For 15 crystals that contain iodine, volume per atom and formation energy were computed with PET-OMat-S, using UPET, and are collected below. Unlike the other columns, the mean atomic mass was not obtained from the calculations. It follows from the formula.

| crystal | volume per atom (Å³) | mean atomic mass (u) | formation energy (eV/atom) |
|---|---|---|---|
| K2SnI6 (P4/mnc) | 44.484 | 106.5 | -0.98 |
| CaBiI (Fmmm) | 34.937 | 125.3 | -0.86 |
| Na3SI (Pm-3m) | 30.218 | 45.6 | -1.16 |
| Ca8SbAsP2I4 (P-1) | 31.742 | 67.9 | -1.41 |
| Fe2PI (R-3m) | 16.271 | 67.4 | -0.01 |
| Li2LuInI6 (Fm-3m) | 48.998 | 106.5 | -0.93 |
| CsGeI3 (R3m) | 46.167 | 117.2 | -0.97 |
| Ca2MgZnI2N2 (Cmm2) | 25.427 | 56.5 | -0.77 |
| Na4SrSe2I2 (P4/mmm) | 36.423 | 65.7 | -1.29 |
| Fe2PI (P-6m2) | 17.145 | 67.4 | 0.06 |
| Cs2MnCoI6 (P-3m1) | 41.266 | 114.1 | -0.90 |
| KCdI3 (cubic perovskite) | 43.127 | 106.4 | -0.97 |
| Cs2Sn2IBr4Cl (P4/mmm) | 41.728 | 98.5 | -1.36 |
| Na6ICl5 (Cmmm) | 25.362 | 36.8 | -1.83 |
| Cs2SnPbI6 (P4/mmm) | 51.117 | 135.3 | -1.11 |

There is a general tendency for a higher mean atomic mass to come with a larger volume per atom. Compared with KCdI3, CaBiI has a higher mean atomic mass, 125.3 u against 106.4 u, and nevertheless a smaller volume per atom, 34.937 Å³ against 43.127 Å³.